### Yttrium-doped crystals: distance to the site's neighbours and change in volume per atom

None of the values in this table are measured. The distance to the site's neighbours and change in volume per atom of these 17 yttrium-doped crystals come from SevenNet-0 calculations carried out in SevenNet.

```
crystal	crystal structure	defect	mean distance to neighbours (Å)	change in volume (%)
La2InRu6Si3	Pmm2	Y-doped, cell of 24 atoms	3.472	-2.185
BaMg2Zn2Si3	P-4m2	Y-doped, cell of 32 atoms	3.344	-2.698
SrAl2Si2	P-3m1	Y-doped, cell of 30 atoms	3.058	-2.312
Sr2Ca2SiGe	Pmn2_1	Y-doped, cell of 24 atoms	2.993	-0.453
BaSnO3	cubic perovskite	Y-doped, cell of 35 atoms	2.833	0.351
ScP	rock salt	Y-doped, cell of 32 atoms	2.731	1.530
LaNiO3	R-3c	Y-doped, cell of 40 atoms	2.554	-0.818
Hf3GeO8	P-43m	Y-doped, cell of 24 atoms	2.364	4.089
La2O3	Ia-3	Y-doped, cell of 40 atoms	2.346	-1.059
Sc2Si2O7	C2/m	Y-doped, cell of 33 atoms	2.308	1.692
ZrO2	P4_2/nmc	Y-doped, cell of 24 atoms	2.296	1.968
Zr3HfO8	I-42m	Y-doped, cell of 24 atoms	2.294	2.953
HfO2	P2_1/c	Y-doped, cell of 24 atoms	2.286	2.865
ZrHf3O8	Pmm2	Y-doped, cell of 24 atoms	2.270	2.958
ScAlIn2O6	R3	Y-doped, cell of 40 atoms	2.245	3.833
MgZnCd2O4	Pm	Y-doped, cell of 32 atoms	2.169	3.184
MgZn2O3	Pmm2	Y-doped, cell of 48 atoms	2.161	2.584
```

The largest distance to the site's neighbours in the table belongs to Y-doped La2InRu6Si3, at 3.472 Å, and the smallest to Y-doped MgZn2O3, at 2.161 Å. Here distance to the site's neighbours and change in volume per atom tend to go in opposite directions: where the distance to the site's neighbours is larger, the change in volume per atom is mostly smaller. Y-doped Hf3GeO8 and Y-doped MgZn2O3 run against this: Y-doped Hf3GeO8 has the larger distance to the site's neighbours (2.364 Å against 2.161 Å), yet its change in volume per atom is larger (4.089 % against 2.584 %). The same thing happens for Y-doped BaSnO3 and Y-doped La2O3. Although Y-doped BaSnO3 has the larger distance to the site's neighbours of the two (2.833 Å compared with 2.346 Å), its change in volume per atom (0.351 %) is larger than that of Y-doped La2O3 (-1.059 %).